Values of band gaps in crystals of space group P3m1

The table covers 9 crystals of space group P3m1. Their band gaps were obtained from calculations with PBE0@PBE in GPAW. Structure relaxation was done separately, with PBEsol, before these calculations. Unlike the other columns, the mean atomic mass does not come from the calculations but from the formula.

| crystal | mean atomic mass (u) | band gap (eV) |
|---|---|---|
| Be3HgSeS3 | 50.35 | 2.88 |
| Ga5InP6 | 54.11 | 2.36 |
| Al3AsP2 | 36.30 | 2.67 |
| AlGa3In2P6 | 54.30 | 2.30 |
| Si2SnCO8 | 26.24 | 5.47 |
| BaHfS3 | 82.40 | 3.08 |
| Cd6Te5Se | 115.95 | 1.91 |
| ZnCdTe2 | 108.25 | 2.27 |
| MgZn2SeS2 | 49.69 | 3.64 |

Mean atomic mass and band gap mostly move in opposite directions in this set. The trend does not hold for BaHfS3 compared with Ga5InP6. With a mean atomic mass of 82.40 u against 54.11 u, BaHfS3 still has the larger band gap, 3.08 eV against 2.36 eV. Si2SnCO8 marks the upper end of the band gap range with 5.47 eV, and Cd6Te5Se the lower end with 1.91 eV.